The following data cover 10 crystals that contain caesium. Their band gaps were calculated with HSE06, using VASP. All crystal structures were relaxed beforehand with PBE. The column of mean atomic mass follows directly from each formula rather than from the calculations.

| crystal | band gap (eV) | mean atomic mass (u) |
|---|---|---|
| CsRbSr2Cl6 (Amm2) | 6.54 | 61 |
| CsAlBr4 (Pnma) | 5.45 | 80 |
| Cs2CdCl4 (I4/mmm) | 4.48 | 74 |
| CsLi3S2 (P-3m1) | 3.62 | 36 |
| Cs2ScInBr6 (Fm-3m) | 3.39 | 91 |
| CsPbCl3 (I4/mcm) | 3.15 | 89 |
| Cs2GaTlCl3F3 (R3m) | 2.08 | 70 |
| Cs2PtI6 (Fm-3m) | 1.43 | 136 |
| Cs2InAgBr6 (Fm-3m) | 1.33 | 97 |
| Cs2InAuBr6 (Fm-3m) | 0.00 | 106 |

The band gap ranges from 0.00 eV for Cs2InAuBr6 to 6.54 eV for CsRbSr2Cl6. Crystals with a higher mean atomic mass tend to have a smaller band gap.

One departure from the tendency involves CsAlBr4 and CsLi3S2. Although CsAlBr4 has the higher mean atomic mass of the two, at 80 u against 36 u, its band gap of 5.45 eV is larger than the 3.62 eV of CsLi3S2. Taking the 3 crystals that contain indium separately gives a mean band gap of 1.57 eV, while the remaining crystals average 3.82 eV.